## Calculated minimum direct gap, volume per atom, formation energy and minimum optical phonon frequency of crystals that contain tungsten

For each of 6 crystals that contain tungsten, the table gives the minimum direct gap, volume per atom, formation energy and minimum optical phonon frequency, computed with r2SCAN+D3(BJ)-ATM using the unnamed code.

| crystal | structure | minimum direct gap (eV) | volume per atom (Å³) | formation energy (eV/atom) | min. optical phonon at Γ (cm⁻¹) |
|---|---|---|---|---|---|
| WMoSe2S2 | P-6m2 | 1.1 | 19.44 | -0.86 | 23.4 |
| WMoSe4 | P-6m2 | 1.3 | 20.79 | -0.69 | 22.0 |
| WSeS | Pm | 1.3 | 19.51 | -0.80 | 21.4 |
| WMoSe4 | Pmmn | 1.4 | 20.80 | -0.69 | 21.7 |
| WMoS4 | P-6m2 | 1.6 | 18.17 | -1.03 | 26.5 |
| WSe2 | P6_3/mmc | 1.6 | 20.82 | -0.62 | 20.4 |

WMoS4 has the highest minimum optical phonon frequency in the table, 26.5 cm⁻¹, and WSe2 the lowest minimum optical phonon frequency, 20.4 cm⁻¹. The volume per atom and the minimum optical phonon frequency pull in opposite directions for most of these crystals, a larger volume per atom generally coming with a lower minimum optical phonon frequency. The trend is not without exceptions. The volume per atom of WMoSe4 (P-6m2) is larger than that of WSeS, 20.79 Å³ compared with 19.51 Å³, but the minimum optical phonon frequency of WMoSe4 (P-6m2) is higher: 22.0 cm⁻¹ against 21.4 cm⁻¹. If the table is split in two, the 3 crystals that contain sulfur average 23.8 cm⁻¹ in minimum optical phonon frequency, while the remaining ones average 21.4 cm⁻¹.